## Computed band gaps for crystals that contain carbon

We calculated the band gaps of 7 crystals that contain carbon with HSE06@PBE, running the calculations in GPAW 26.7.0. The table gathers the results. The geometry of each crystal comes from an earlier relaxation with PBE, a separate method. One column needs no calculation at all: the mean atomic mass comes straight from the formula.

```
crystal          band gap (eV)  mean atomic mass (u)
Li2CO3 (C2/m)             6.58                 12.31
NaLiMgC2O6 (R3)           6.31                 15.84
SiC2 (P3m1)               2.20                 17.37
K2CaC2O6 (R-3m)           6.15                 21.66
BaCO3 (R3m)               6.19                 39.47
K2PdC2 (P-3m1)            2.37                 41.73
SrHfCO (R3m)              1.87                 73.53
```

In this table, mean atomic mass and band gap tend to pull against each other, with a higher mean atomic mass in most cases pairing with a smaller band gap. Not every pair follows this rule. BaCO3 has a higher mean atomic mass than SiC2 (39.47 u against 17.37 u), yet its band gap is larger: 6.19 eV against 2.20 eV. Of all the crystals listed, Li2CO3 has the largest band gap and SrHfCO the smallest band gap, with 6.58 eV and 1.87 eV.